The table below lists the minimum direct gap, ionisation energy and electron affinity of 12 films with (100) faces that contain oxygen, all of which I calculated with HSE06@PBE in GPAW 26.7.0. The structures used here had been relaxed beforehand with PBE, not with the method of the calculations themselves.

```
crystal         crystal structure                   film  minimum direct gap (eV)  ionisation energy (eV)  electron affinity (eV)
SiO2(100)                  rutile                 14.8 Å                    6.519                    9.93                     3.4
HfSnO4(100)               P-42_1m                  7.3 Å                    3.877                    9.01                     5.1
CdSO4(100)                 Pmn2_1                 13.2 Å                    4.915                    8.98                     4.4
ZrO2(100)                P4_2/mnm                  4.9 Å                    6.119                    8.81                     2.8
SnSiO4(100)               P-42_1m                  9.1 Å                    3.586                    8.78                     5.2
Zr2SiSnO8(100)              I-4m2                  6.8 Å                    4.062                    8.49                     4.4
YTaO4(100)                   P2_1                  5.2 Å                    4.785                    7.91                     3.2
HfO2(100)                P4_2/nmc                  9.0 Å                    4.911                    6.25                     1.5
Y2Si3N4O3(100)            P-42_1m                 11.5 Å                    2.881                    5.36                     2.5
Si2SO3(100)                     –  8 Å, S at the surface                    2.570                    4.96                     3.3
Na2HgO2(100)               I4/mmm                  3.5 Å                    3.180                    4.48                     1.3
RbAlO2(100)                Pna2_1                  8.5 Å                    3.741                    4.40                     0.7
```

The minimum direct gap ranges from 2.570 eV for Si2SO3(100) to 6.519 eV for SiO2(100). Where one crystal has a larger minimum direct gap than another, its ionisation energy is usually higher too. Compare HfO2(100) and HfSnO4(100). Although the minimum direct gap of HfO2(100) (4.911 eV) is larger than that of HfSnO4(100) (3.877 eV), the ionisation energy of HfO2(100) (6.25 eV) is lower than that of HfSnO4(100) (9.01 eV). RbAlO2(100) and Y2Si3N4O3(100) depart from the tendency as well. Although RbAlO2(100) has the larger minimum direct gap of the two (3.741 eV versus 2.881 eV), its ionisation energy (4.40 eV) is lower than that of Y2Si3N4O3(100) (5.36 eV). Compare CdSO4(100) and HfO2(100): similar minimum direct gap, 4.915 eV and 4.911 eV, but distinctly different ionisation energy, 8.98 eV and 6.25 eV.